## Maximum atomic spin moment and density of states near the Fermi level of crystals that contain cerium

r2SCAN calculations in VASP give the maximum atomic spin moment and density of states near the Fermi level of the 11 crystals that contain cerium listed here. Before these calculations, all structures had been relaxed with PBEsol.

```
crystal,structure,max. spin moment of an atom (μB),DOS within 0.2 eV of the Fermi level (states/eV per atom)
Ce2CuO4,I4/mmm,0.7,0.50
CeHgPd,P-62m,0.9,1.30
CeLuMgGe2,Cmmm,0.8,0.81
CeCuSn,P6_3mc,0.9,1.53
CeAuSn,P6_3mc,1.0,0.67
CeCdPd,P-62m,0.8,1.32
CeCoSi,P4/nmm,0.7,1.01
LaCeH4,R-3m,0.9,0.43
CeAlSn,I4_1md,1.0,1.72
CeGa2Ni2,I4/mmm,0.8,1.00
Ce2CuS4,I4/mmm,0.8,0.98
```

Here the density of states near the Fermi level says little about the maximum atomic spin moment. The highest density of states near the Fermi level in the table belongs to CeAlSn, 1.72 states/eV per atom, the lowest to LaCeH4, 0.43 states/eV per atom.